# Crystals of space group Pmn2_1 that contain selenium and their volume per atom and band gap

The following table contains calculated values: the volume per atom and band gap of 11 crystals of space group Pmn2_1 that contain selenium, obtained with PBEsol in VASP. The column with the mean atomic mass requires no calculation, since it is determined by the formula alone.

```
crystal      volume per atom (Å³)  mean atomic mass (u)  band gap (eV)
Mg3Zn3Se4S2                 23.04                  54.1          1.960
La2SeSO                     23.31                  81.0          1.837
Sb2SeSI2                    32.77                 101.4          1.159
Ba2CdHgSe4                  29.70                 112.9          0.952
AlInSe2                     23.86                  74.9          0.912
Zn2TeSe                     25.08                  84.3          0.781
ZnHgSe2                     25.46                 106.0          0.000
InAgSe2                     27.55                  95.2          0.000
Ag3AsSe4                    24.21                  89.3          0.000
AlAuSeS                     19.10                  83.7          0.000
Cu3PSe4                     20.01                  67.2          0.000
```

The largest volume per atom is found for Sb2SeSI2 and the smallest for AlAuSeS. In general, a higher mean atomic mass goes together with a larger volume per atom. AlAuSeS and Mg3Zn3Se4S2 form an exception: with mean atomic mass values of 83.7 u and 54.1 u, the volume per atom of AlAuSeS (19.10 Å³) is smaller than that of Mg3Zn3Se4S2 (23.04 Å³). With mean atomic mass values of 84.3 u and 83.7 u, Zn2TeSe and AlAuSeS are close in this respect. Their volumes per atom, 25.08 Å³ and 19.10 Å³, are not. With PBEsol, calculated band gaps usually come out smaller than the measured values.